**Effective electron mass, band gap and effective hole mass of crystals of space group R3m**

For 9 crystals of space group R3m, the table gives the effective electron mass, band gap and effective hole mass as calculated with revPBE in SIESTA. We relax the crystal structures with PBEsol before these calculations.

```
crystal    electron mass (mₑ)  band gap (eV)  hole mass (mₑ)
Si6GeC7                   0.4           1.55             0.6
Mg3AlInO6                 0.4           1.79             3.9
B2CS                      0.4           0.96             0.4
Sc2In2BN5                 0.4           0.94             0.7
AlInP2                    0.3           1.46             0.3
B2SbP                     0.3           0.43             0.3
B2SbAs                    0.3           0.85             0.2
Zn3AlInO6                 0.2           0.57             0.8
GaInP2                    0.1           0.89             0.2
```

The band gap ranges from 0.43 eV for B2SbP to 1.79 eV for Mg3AlInO6. In most cases, a larger band gap goes together with a larger effective electron mass.

Compare GaInP2 with B2SbP: GaInP2 has the larger band gap, 0.89 eV against 0.43 eV, while its effective electron mass of 0.1 mₑ is smaller than the 0.3 mₑ of B2SbP. A mean band gap of 0.79 eV holds for the 4 crystals that contain boron, against 1.25 eV for the remaining ones.

revPBE usually gives band gaps that are smaller than the measured values.